Values of mean nearest-neighbour distance and density for 21 crystals of space group C2. They were calculated in the chgnet package with CHGNet 0.3.0. Unlike the other columns, the mean atomic mass is derived from the formula.

| crystal | mean nearest-neighbour distance (Å) | density (g/cm³) | mean atomic mass (u) |
|---|---|---|---|
| CO2 | 1.39 | 2.567 | 14.7 |
| Si2GeO6 | 1.64 | 2.999 | 25.0 |
| SiGe3O8 | 1.71 | 3.416 | 31.2 |
| V5O12 | 1.72 | 2.924 | 26.3 |
| TiGe2O6 | 1.76 | 3.301 | 32.1 |
| TiO2 | 1.82 | 1.739 | 26.6 |
| ZrTi2O6 | 1.84 | 2.396 | 31.4 |
| Au2BiAsO8 | 1.95 | 6.584 | 67.2 |
| HfTiO4 | 1.95 | 6.165 | 48.4 |
| SnO2 | 1.97 | 3.068 | 50.2 |
| Li2HfWO6 | 2.00 | 6.147 | 47.2 |
| LaScHf2O7 | 2.02 | 6.010 | 59.3 |
| V2In2S3O3 | 2.15 | 4.451 | 47.6 |
| SiSnSe2S2 | 2.26 | 3.673 | 61.5 |
| MgGa2Se2S2 | 2.38 | 3.699 | 55.1 |
| Ga5As2P3 | 2.40 | 4.490 | 59.1 |
| Cd4P6ICl | 2.46 | 4.547 | 66.5 |
| Al8Ga2Sb5AsP4 | 2.47 | 3.873 | 58.1 |
| Sn2TeS3 | 2.51 | 4.044 | 76.9 |
| Mg2ZnCd2HgTe6 | 2.78 | 5.235 | 108.8 |
| ScTaGe2Pb2 | 2.83 | 9.945 | 130.9 |

There is a tendency here. Crystals with a higher mean atomic mass usually have a larger mean nearest-neighbour distance. An example that breaks the trend is Au2BiAsO8, whose mean atomic mass of 67.2 u is higher than the 55.1 u of MgGa2Se2S2, but whose mean nearest-neighbour distance of 1.95 Å is smaller than the 2.38 Å of MgGa2Se2S2. The mean nearest-neighbour distance of ScTaGe2Pb2 is 2.83 Å, the largest here. The mean nearest-neighbour distance of CO2 is 1.39 Å, the smallest here.

Some of these crystals exist only on paper. Calculations of this kind cannot tell which ones can be made.